Fermi velocity and net spin moment per atom of crystals that contain nickel

We tabulate the Fermi velocity and net spin moment per atom for 17 crystals that contain nickel. Every entry was calculated. The method is revPBE, and the program is SIESTA. The crystal structures were relaxed beforehand with PBEsol.

```
crystal                mean Fermi velocity (×10⁵ m/s)  net moment per atom (μB)
MnNiPdGe (F-43m)                                 5.10                     1.013
MnNi2Sn (Heusler)                                4.72                     1.019
MnNiRhSn (F-43m)                                 4.15                     1.083
MnNiRhGe (F-43m)                                 3.62                     1.056
NiCu (R-3m)                                      3.57                     0.102
FeNi (WC type)                                   3.55                     1.585
NiCu (WC type)                                   3.46                     0.085
CoNiPt2 (Pmmm)                                   3.26                     0.826
MnCoNiPd (Pmm2)                                  3.14                     1.575
Fe2NiSi (F-43m)                                  3.09                     1.203
MnCoNiGe (F-43m)                                 2.94                     1.199
NiReBi (half-Heusler)                            2.89                     0.975
MnFeNiPt (Pmmm)                                  2.83                     1.569
FeCoNi (I4mm)                                    2.74                     1.633
FeNi3 (I4/mmm)                                   2.44                     1.153
CoNi2Cu (P2/m)                                   2.42                     0.689
NiCu (CsCl type)                                 2.17                     0.110
```

Knowing the Fermi velocity does not help to predict the net spin moment per atom for these crystals. MnNiPdGe has the highest Fermi velocity in the table, at 5.10 ×10⁵ m/s. NiCu (CsCl type) has the lowest, at 2.17 ×10⁵ m/s. The mean Fermi velocity is 3.79 ×10⁵ m/s for the 7 crystals that contain manganese. It is 2.96 ×10⁵ m/s for the others.